We begin with a table of 8 crystals that contain arsenic and their net spin moments per atom. The values come from calculations with r2SCAN, carried out in GPAW 26.7.0. The mean atomic mass in the table is not a result of the calculations. It follows directly from the formula.

```
crystal   structure  mean atomic mass (u)  net moment per atom (μB)
MnPtAs     P4_2/mmc                   108                       1.5
CrWAsO       P4/nmm                    82                       0.0
BaCo2As2     I4/mmm                    81                       0.3
SrVAs2       P2_1/c                    72                       0.2
SrCo2As2     I4/mmm                    71                       0.3
KMnAs        P4/nmm                    56                       0.0
Co2As2O7       C2/m                    35                       0.5
CrAsO4         Cmcm                    32                       0.5
```

No clear connection between the net spin moment per atom and the mean atomic mass can be seen among the crystals listed.